# Volume per atom and formation energy for a set of crystals of space group P4mm that contain selenium

We calculated the volume per atom and formation energy of 7 crystals of space group P4mm that contain selenium. The method was PBE, and the program was Quantum ESPRESSO. Note one point about the mean atomic mass. It is taken from the formula, not calculated.

| crystal | volume per atom (Å³) | formation energy (eV/atom) | mean atomic mass (u) |
|---|---|---|---|
| WMoSe6 | 37.10 | 0.1101 | 94 |
| SrHfSb2Se2 | 26.23 | -0.9400 | 111 |
| LiBiSe2 | 25.71 | -0.6574 | 93 |
| Cu3TeSe | 18.29 | -0.0665 | 79 |
| KNaLi2Se2 | 22.89 | -1.1810 | 39 |
| Cu3Se2 | 17.13 | -0.0841 | 70 |
| Ba2CoNiSe4 | 24.52 | -1.1114 | 89 |

The table shows a trend. When the volume per atom is larger, the mean atomic mass is mostly higher too. SrHfSb2Se2 and WMoSe6 are a counterexample. With 37.10 Å³ against 26.23 Å³, WMoSe6 has the larger volume per atom. But its mean atomic mass is lower: 94 u, against 111 u for SrHfSb2Se2. The volume per atom ranges from 17.13 Å³ for Cu3Se2 to 37.10 Å³ for WMoSe6. Some of these crystals exist only on paper. Calculations like these do not show which ones can be made.